## Calculated minimum direct gap and ionisation energy for films with (100) faces

The table lists minimum direct gap and ionisation energy for 14 films with (100) faces. All values are calculated with HSEsol in VASP 6.6.1. Geometries come from a relaxation with PBEsol.

| crystal | crystal structure | film | minimum direct gap (eV) | ionisation energy (eV) |
|---|---|---|---|---|
| PaSbP(100) | – | 9 Å, P at the surface | 0.482 | 4.48 |
| NaZnP(100) | P4/nmm | 12.0 Å | 1.468 | 4.16 |
| GaInS2(100) | Pmn2_1 | 5.7 Å | 1.518 | 6.29 |
| Si5Ge(100) | Imm2 | 7.8 Å, H-capped | 1.840 | 5.16 |
| SiGe(100) | Pmma | 7.9 Å, H-capped | 1.847 | 5.01 |
| Al5As2P3(100) | Imm2 | 7.9 Å | 1.986 | 6.13 |
| Ag2Se(100) | P2_12_12_1 | 4.5 Å | 2.091 | 6.12 |
| GaInAs2(100) | Pmn2_1 | 4.2 Å | 2.212 | 5.65 |
| AlPS4(100) | I-4 | 8.3 Å | 3.192 | 7.17 |
| BaZnSO(100) | Cmcm | 7.8 Å | 3.193 | 5.32 |
| TiGeO4(100) | Pmn2_1 | 7.3 Å | 3.329 | 7.31 |
| TiO2(100) | – | 12 Å, O at the surface | 3.498 | 7.06 |
| LiCuBr2(100) | Pmn2_1 | 6.0 Å | 3.926 | 6.48 |
| ZrO2(100) | P4_2/nmc | 3.6 Å | 5.205 | 7.20 |

Where ionisation energy is higher, minimum direct gap is mostly larger as well. An exception is GaInS2(100): its ionisation energy is higher than that of BaZnSO(100) (6.29 eV against 5.32 eV), yet its minimum direct gap is smaller (1.518 eV against 3.193 eV).

The largest minimum direct gap belongs to ZrO2(100) at 5.205 eV, the smallest minimum direct gap to PaSbP(100) at 0.482 eV. The 4 crystals that contain oxygen have a mean minimum direct gap of 3.806 eV, the others 2.056 eV.